### Table of Young's modulus and Debye temperature for crystals that contain oxygen

Listed below are 17 crystals that contain oxygen with their Young's modulus and Debye temperature, all calculated with PBE using Quantum ESPRESSO 7.5.

| crystal | structure | Young's modulus (GPa) | elastic Debye temperature (K) |
|---|---|---|---|
| AlInO3 | R3m | 224.17 | 582.53 |
| NaLuO2 | I4_1/amd | 174.55 | 434.26 |
| Al2MoO6 | P4_2/mnm | 312.32 | 802.59 |
| MgZnO2 | P3m1 | 117.71 | 473.27 |
| CdAs2O6 | P-31m | 147.22 | 463.30 |
| Li2TaNbO6 | R3 | 174.44 | 515.61 |
| WO3 | P6/mmm | 279.35 | 563.65 |
| BiVO4 | Cmmm | 157.53 | 417.05 |
| Ba3CdO4 | Pm-3m | 86.12 | 286.97 |
| SiO2 | Pna2_1 | 63.20 | 506.33 |
| WO3 | Cmcm | 166.93 | 422.31 |
| Ca6SiCO2 | Fm-3m | 119.67 | 533.64 |
| Ca2WMoO8 | I-4 | 86.68 | 360.33 |
| TaCuO3 | R-3c | 170.05 | 402.43 |
| LiHgO | P4/mmm | 69.99 | 239.55 |
| AgBiO2 | Pmc2_1 | 34.20 | 157.64 |
| K2O | antifluorite | 33.14 | 275.87 |

Among these crystals, the Debye temperature is highest for Al2MoO6 (802.59 K) and lowest for AgBiO2 (157.64 K). A higher Debye temperature mostly goes with a higher Young's modulus in this table. SiO2 and TaCuO3 are one exception to this tendency: SiO2 has the higher Debye temperature (506.33 K against 402.43 K), yet its Young's modulus is lower (63.20 GPa against 170.05 GPa). The tendency likewise fails for Ca6SiCO2 and NaLuO2. With 533.64 K, Ca6SiCO2 exceeds NaLuO2 (434.26 K) in Debye temperature, yet the Young's modulus of Ca6SiCO2 (119.67 GPa) is lower than that of NaLuO2 (174.55 GPa).